**Computed work function and density of states near the Fermi level of selected films with (001) faces that contain lithium**

The table below lists the work function and density of states near the Fermi level of 6 films with (001) faces that contain lithium. All values were calculated with PBE in GPAW 26.7.0.

```
crystal,crystal structure,film,work function (eV),DOS within 0.2 eV of the Fermi level (states/eV per atom)
Li(001),fcc,12.9 Å,3.2,0.507
Li4RhH4(001),I4/m,8.0 Å,3.0,0.178
LiHg(001),–,"8 Å, Li at the surface",3.0,0.507
Li2AgAu2(001),–,"7 Å, Li at the surface",2.9,0.279
LiCoAs(001),P4/nmm,12.3 Å,2.9,0.792
LiNiH2(001),–,"7 Å, Li at the surface",2.8,0.299
```

The work function is largest for Li(001) (3.2 eV) and smallest for LiNiH2(001) (2.8 eV). Knowing the work function of a crystal in this table tells you little about its density of states near the Fermi level.